**Band gaps in a set of crystals that contain gallium**

For 10 crystals that contain gallium, the table gives the band gaps. These values come from calculations with vdW-DF-C09, carried out in SIESTA 5.4.2. The crystal structures were relaxed beforehand with PBEsol. The mean atomic mass comes straight from the formula and is not an outcome of the calculations.

```
crystal,structure,mean atomic mass (u),band gap (eV)
Al3Ga2AsP4,R3m,41.92,1.1
Al5GaAs6,P31m,54.51,1.4
GaRu3,Fm-3m,93.23,0.0
Ca2TaGaN4,P4mm,48.36,0.7
AlGaCu2O4,P-3m1,35.97,1.4
Al2GaIn3N6,P3m1,46.02,0.7
GaIn2N3,Cmcm,56.90,0.2
GaAlN2,P-4m2,31.18,2.9
LiGaCuAu,F-43m,84.29,0.0
GaInN2,I-42d,53.14,0.5
```

Among the crystals, 5 contain aluminium. Their mean band gap is 1.5 eV, whereas that of the others is 0.3 eV. On the whole, crystals with a higher mean atomic mass have a smaller band gap, though there are exceptions. Al5GaAs6 does not fit this tendency: its mean atomic mass is higher than that of Al2GaIn3N6 (54.51 u against 46.02 u), yet its band gap is larger (1.4 eV against 0.7 eV).